Computed work function and mean nearest-neighbour distance for films that contain barium

This table lists 13 films that contain barium. For each one it gives the work function and mean nearest-neighbour distance. All values were calculated with PBE in GPAW 26.7.0.

| crystal | crystal structure | film | work function (eV) | mean nearest-neighbour distance (Å) |
|---|---|---|---|---|
| BaPSe3(010) | P2_1/c | 16.3 Å | 4.309 | 2.44 |
| BaCaSi4(11-20) | – | 8 Å, Ba at the surface | 2.883 | 2.63 |
| BaTaS3(10-10) | P6_3/mmc | 18.0 Å | 3.007 | 2.66 |
| BaPtGe(001) | P2_13 | 10.3 Å | 2.944 | 2.68 |
| BaZn2Ga2(100) | P4/nmm | 9.0 Å | 3.390 | 2.80 |
| BaCu(10-10) | P6_3/mmc | 7.8 Å | 2.681 | 2.85 |
| BaZn2(001) | Imma | 4.1 Å | 2.338 | 2.86 |
| BaCaCdPd(010) | – | 8 Å, Ba at the surface | 2.415 | 2.90 |
| BaAl2Pb2(100) | – | 9 Å, Pb at the surface | 3.432 | 2.91 |
| BaSn(001) | Cmcm | 4.7 Å | 2.621 | 3.24 |
| Ba2SrHg3(110) | – | 8 Å, Ba at the surface | 2.471 | 3.42 |
| Ba2Sn(010) | Pnma | 8.5 Å | 2.630 | 3.42 |
| BaSrBi(010) | Imm2 | 5.3 Å | 2.066 | 3.45 |

The work function runs from 2.066 eV for BaSrBi(010) up to 4.309 eV for BaPSe3(010). The work function and the mean nearest-neighbour distance mostly pull in opposite directions. The crystals with the larger work function tend to have the smaller mean nearest-neighbour distance. Here's an exception. The work function of BaAl2Pb2(100), 3.432 eV, is larger than the 2.883 eV of BaCaSi4(11-20). Even so, the mean nearest-neighbour distance of BaAl2Pb2(100) is larger: 2.91 Å, where BaCaSi4(11-20) has 2.63 Å.